**Formation energies of crystals that contain silicon**

We calculated the formation energies of 12 crystals that contain silicon with PBE, running the calculations in GPAW 26.7.0. The table gathers the results. The mean atomic mass was not calculated in the usual sense. You can get it from the formula alone.

| crystal | formation energy (eV/atom) | mean atomic mass (u) |
|---|---|---|
| SiO2 (P6_222) | -2.684 | 20.03 |
| Co3IrSi4 (R3) | -0.564 | 60.17 |
| Si2Ge3Sn3 (Cm) | 0.155 | 78.77 |
| Si2Sn3C3 (Amm2) | 0.827 | 56.04 |
| Pt3SiGe (Cmcm) | -0.535 | 137.19 |
| Ti2Mo2SiC3 (P6_3/mmc) | -0.444 | 43.97 |
| Hf2Si2SeS (P4mm) | -1.063 | 87.36 |
| ZrHfW2Si2 (P-62m) | -0.525 | 115.59 |
| Co2PdIrSi4 (Pm) | -0.563 | 66.11 |
| Ni2Si (Pnma) | -0.538 | 48.49 |
| Ni3Pd3Si2Ge (P-6) | -0.560 | 69.35 |
| LiCuSi (P-62m) | -0.106 | 32.86 |

For formation energy and mean atomic mass, this table shows no clear relation. Start by finding the ends of the range. Si2Sn3C3 has the highest formation energy in the table, 0.827 eV/atom, and SiO2 has the lowest formation energy, -2.684 eV/atom.